**Distance to the site's neighbours and change in volume per atom for a set of point defects in crystals that contain nitrogen**

Each row is one of 7 point defects in crystals that contain nitrogen. The columns give the distance to the site's neighbours and change in volume per atom. These were calculated in UPET with PET-OMat-S.

```
crystal   crystal structure                      defect  mean distance to neighbours (Å)  change in volume (%)
AlN                wurtzite  In-doped, cell of 36 atoms                             2.12                 2.451
AlB4N5                  R3m                    6.25% Si                             1.73                 2.282
GaN                wurtzite   C-doped, cell of 36 atoms                             1.95                 0.717
In4PN3                P-43m   S-doped, cell of 32 atoms                             2.53                 0.079
TiNbN2             I4_1/amd                      25% Ta                             2.16                -0.248
Zr2Hf3N5               R-3m                      25% Sc                             2.29                -0.549
Li4IN                  R-3m                    6.25% Ni                             1.77                -0.910
```

The change in volume per atom varies without a clear pattern as the distance to the site's neighbours changes. The change in volume per atom is largest for In-doped AlN (2.451 %) and smallest for Li4IN with 6.25% Ni (-0.910 %).